Results for crystals of three elements: elastic constant C33 and formation energy

The elastic constant C33 and formation energy of 8 crystals of three elements were computed with SevenNet, using SevenNet-l3i5+D3(BJ), and are shown in the following table. The mean atomic mass is given by the formula of each crystal and was not computed.

```
crystal,mean atomic mass (u),C33 (GPa),formation energy (eV/atom)
CaIn2Te4 (I-4),111.45,13,-0.587
HgPb2I6 (P3m1),152.93,18,-0.794
Y3SbO6 (R3),48.45,104,-2.964
Ba2Hf7S16 (R-3),81.48,110,-1.752
ZnHgS2 (P3m1),82.52,120,-0.504
HfGe5N8 (I-4),46.69,189,-0.335
YAlN2 (P-6m2),35.98,247,-1.139
LuAl3O6 (R-3),35.19,346,-3.169
```

The highest elastic constant C33 in the table belongs to LuAl3O6, at 346 GPa. The lowest belongs to CaIn2Te4, at 13 GPa. As a rule, the elastic constant C33 is lower where the mean atomic mass is higher, though the rule is not strict. One exception is ZnHgS2. Its mean atomic mass is higher than that of Y3SbO6 (82.52 u against 48.45 u), and still its elastic constant C33, at 120 GPa, is higher than that of Y3SbO6, at 104 GPa.